**Calculated band gap and density of crystals of space group P1 that contain sulfur**

Calculations with the unnamed plane-wave code at the PBEsol level furnish the band gap and density of the 20 crystals of space group P1 that contain sulfur collected in the following table.

| crystal | band gap (eV) | density (g/cm³) |
|---|---|---|
| Li2H6SeSO10 | 4.082 | 2.45 |
| Zn2HgS3 | 0.722 | 6.23 |
| Ge3SnSe2S6 | 1.805 | 3.73 |
| In4Te3S3 | 0.881 | 5.08 |
| AlInCu2SeS3 | 0.622 | 4.58 |
| TaNbS5 | 0.319 | 4.59 |
| AlGaCu2SeS3 | 1.032 | 4.38 |
| Ge6Se7S5 | 1.678 | 3.82 |
| ZrHf3S8 | 0.898 | 6.36 |
| GeSnSeS3 | 1.727 | 3.84 |
| In4Cu4Te3SeS4 | 0.000 | 5.59 |
| In4Cu4TeSe3S4 | 0.000 | 5.46 |
| In4Se5S | 0.978 | 5.27 |
| ScAlGa4In2S12 | 1.150 | 3.95 |
| In2Se2S | 1.092 | 5.08 |
| ZnHg2SeS2 | 0.000 | 6.99 |
| Zn10Te3SeS6 | 1.488 | 4.97 |
| Ge2Se3S | 1.528 | 4.09 |
| In2Cu2TeSeS2 | 0.000 | 5.52 |
| InCuSeS | 0.000 | 5.37 |

There is a general tendency for the band gap to be smaller in those crystals whose density is higher. The tendency does not hold for ZrHf3S8 and InCuSeS. Although the density of ZrHf3S8 is higher (6.36 g/cm³ as against 5.37 g/cm³), its band gap of 0.898 eV is larger than the 0.000 eV of InCuSeS. For the other crystals the mean band gap is 1.311 eV, while for the 6 that contain copper it is 0.276 eV. It should be borne in mind that such calculations say nothing about whether every one of these crystals can be synthesised. Some are purely hypothetical.